Crystals of space group Cm: densities of states near the Fermi level

Here we compare densities of states near the Fermi level for 12 crystals of space group Cm. The values come from calculations with PBE, run in GPAW. The geometry was not relaxed here. That step used r2SCAN beforehand. One column is different. The mean atomic mass comes from the formula, not from the calculations.

| crystal | DOS within 0.2 eV of the Fermi level (states/eV per atom) | mean atomic mass (u) |
|---|---|---|
| NbPdW2Si5 | 0.438 | 79 |
| TaNbW2Si5 | 0.389 | 87 |
| NbW2Si5Ge | 0.262 | 75 |
| TaAgW3 | 0.648 | 168 |
| SiC | 0.155 | 20 |
| TaW2N3 | 0.437 | 98 |
| NbVW2Si5 | 0.325 | 72 |
| Si4GeSn3 | 0.120 | 68 |
| TaNb2N3 | 0.081 | 68 |
| Si3Sn2 | 0.049 | 64 |
| Si5GePb2 | 0.089 | 78 |
| Nb3WC2 | 0.402 | 81 |

- TaAgW3 has the highest density of states near the Fermi level in the table, at 0.648 states/eV per atom. Si3Sn2 has the lowest density of states near the Fermi level, at 0.049 states/eV per atom.
- As a rule, a higher density of states near the Fermi level goes with a higher mean atomic mass. Some crystals may not follow it.
- Not every crystal fits. SiC has a higher density of states near the Fermi level than TaNb2N3 (0.155 states/eV per atom against 0.081 states/eV per atom), but a lower mean atomic mass (20 u against 68 u).

Whether each crystal can be made is a separate question. Calculations like these leave it open. Some of the crystals exist only on paper.